Calculated lattice parameter a, bulk modulus and Young's modulus of crystals of space group Cmmm that contain oxygen

The table lists lattice parameter a, bulk modulus and Young's modulus for 14 crystals of space group Cmmm that contain oxygen. All values were calculated with CHGNet 0.3.0 in the chgnet package.

```json
[
  {"crystal": "NbW2O8", "a (Å)": 6.517, "bulk modulus (GPa)": 241.10, "Young's modulus (GPa)": 258},
  {"crystal": "TaW2O8", "a (Å)": 6.521, "bulk modulus (GPa)": 236.73, "Young's modulus (GPa)": 260},
  {"crystal": "W2SnO8", "a (Å)": 6.424, "bulk modulus (GPa)": 235.91, "Young's modulus (GPa)": 261},
  {"crystal": "TaRuO4", "a (Å)": 6.613, "bulk modulus (GPa)": 185.27, "Young's modulus (GPa)": 107},
  {"crystal": "HfTi2NbO8", "a (Å)": 6.702, "bulk modulus (GPa)": 180.82, "Young's modulus (GPa)": 174},
  {"crystal": "HfTi2TaO8", "a (Å)": 6.673, "bulk modulus (GPa)": 179.81, "Young's modulus (GPa)": 169},
  {"crystal": "GeSnO4", "a (Å)": 6.557, "bulk modulus (GPa)": 179.68, "Young's modulus (GPa)": 179},
  {"crystal": "HfSnO4", "a (Å)": 6.834, "bulk modulus (GPa)": 171.93, "Young's modulus (GPa)": 186},
  {"crystal": "TaSbO4", "a (Å)": 7.134, "bulk modulus (GPa)": 160.00, "Young's modulus (GPa)": 120},
  {"crystal": "VGaO4", "a (Å)": 6.334, "bulk modulus (GPa)": 155.21, "Young's modulus (GPa)": 168},
  {"crystal": "TaSO", "a (Å)": 6.742, "bulk modulus (GPa)": 153.36, "Young's modulus (GPa)": 99},
  {"crystal": "Re2MoO9", "a (Å)": 7.394, "bulk modulus (GPa)": 142.07, "Young's modulus (GPa)": 200},
  {"crystal": "MoTe2O9", "a (Å)": 7.368, "bulk modulus (GPa)": 115.90, "Young's modulus (GPa)": 188},
  {"crystal": "NbGaSe2O2", "a (Å)": 6.899, "bulk modulus (GPa)": 83.14, "Young's modulus (GPa)": 68}
]
```

The bulk modulus ranges from 83.14 GPa for NbGaSe2O2 to 241.10 GPa for NbW2O8. Crystals with a larger lattice parameter a mostly have a lower bulk modulus. An exception: TaRuO4 has a larger lattice parameter a than VGaO4 (6.613 Å against 6.334 Å), yet its bulk modulus of 185.27 GPa is higher than the 155.21 GPa of VGaO4. The mean bulk modulus is 237.91 GPa for crystals that contain tungsten, of which there are 3. For the rest it is 155.20 GPa.